Crystals of space group P6/mmm: longitudinal speed of sound, elastic constant C33 and elastic constant C13

The table lists the longitudinal speed of sound, elastic constant C33 and elastic constant C13 of 14 crystals of space group P6/mmm. All values were calculated with PET-OMat-S in UPET.

| crystal | longitudinal speed of sound (km/s) | C33 (GPa) | C13 (GPa) |
|---|---|---|---|
| WB2 | 5.716 | 267.62 | 227 |
| DyLuIr6B4 | 5.082 | 314.82 | 207 |
| ScFe3B2 | 7.050 | 211.47 | 174 |
| ZrTi3B8 | 10.604 | 409.20 | 117 |
| LaPd3Pt2 | 4.053 | 261.37 | 97 |
| LaYRh6Sn4 | 4.773 | 276.27 | 92 |
| LuCo5 | 4.564 | 245.07 | 86 |
| ThFe2H2 | 4.286 | 212.69 | 69 |
| In2Ni3Au | 4.026 | 178.43 | 68 |
| CaAg3Pt2 | 3.825 | 201.92 | 66 |
| ThAg2 | 3.372 | 100.16 | 58 |
| ThZn2 | 3.603 | 84.55 | 54 |
| Li2Pt | 3.565 | 227.84 | 38 |
| WO3 | 7.175 | 541.87 | 25 |

The longitudinal speed of sound and the elastic constant C33 tend to rise together. This holds for most, though not necessarily all, entries. ScFe3B2 and LaPd3Pt2 go against this tendency. ScFe3B2 has the higher longitudinal speed of sound, 7.050 km/s against 4.053 km/s. Yet its elastic constant C33 is lower, 211.47 GPa against 261.37 GPa. The 4 crystals that contain boron have a mean longitudinal speed of sound of 7.113 km/s. The others have a mean of 4.324 km/s. The highest longitudinal speed of sound in the table belongs to ZrTi3B8, with 10.604 km/s. The lowest belongs to ThAg2, with 3.372 km/s. ScFe3B2 and WO3 are close in longitudinal speed of sound, with 7.050 km/s and 7.175 km/s. They are far apart in elastic constant C33, with 211.47 GPa and 541.87 GPa.